**Computed density and volume per atom for crystals of three elements**

The table lists 13 crystals of three elements with their density and volume per atom. All values were calculated with CHGNet 0.3.0 in the chgnet package.

| crystal | structure | density (g/cm³) | volume per atom (Å³) |
|---|---|---|---|
| FeNi2Ir | Pmm2 | 12.81 | 11.84 |
| NiWSi | Amm2 | 11.95 | 12.53 |
| ScPtSb | half-Heusler | 9.12 | 21.95 |
| Ni4SiGe3 | Pm | 7.50 | 13.30 |
| Ce2ZrO6 | P-3m1 | 6.71 | 12.85 |
| MoSnO4 | Pmn2_1 | 6.22 | 12.39 |
| Ga4SbN3 | P-43m | 5.77 | 15.91 |
| LaNbO4 | I4_1/a | 5.65 | 14.50 |
| In2PN | P3m1 | 5.50 | 20.73 |
| LiBiS2 | P4/mmm | 5.25 | 22.15 |
| LaSbO3 | R3m | 4.77 | 21.48 |
| Al2GaAs3 | P3m1 | 4.08 | 23.65 |
| Al3InP4 | P-43m | 3.03 | 21.91 |

The density and the volume per atom tend to move in opposite directions. A higher density usually comes with a smaller volume per atom. An exception to the trend: ScPtSb has a higher density than LaNbO4 (9.12 g/cm³ against 5.65 g/cm³), but a larger volume per atom (21.95 Å³ against 14.50 Å³).

ScPtSb is denser than LaNbO4, although it has the larger volume per atom. Its atoms are heavier on average: 120.60 u against 49.30 u. This explains the difference. Al2GaAs3 has the largest volume per atom in the table, 23.65 Å³. FeNi2Ir has the smallest, 11.84 Å³.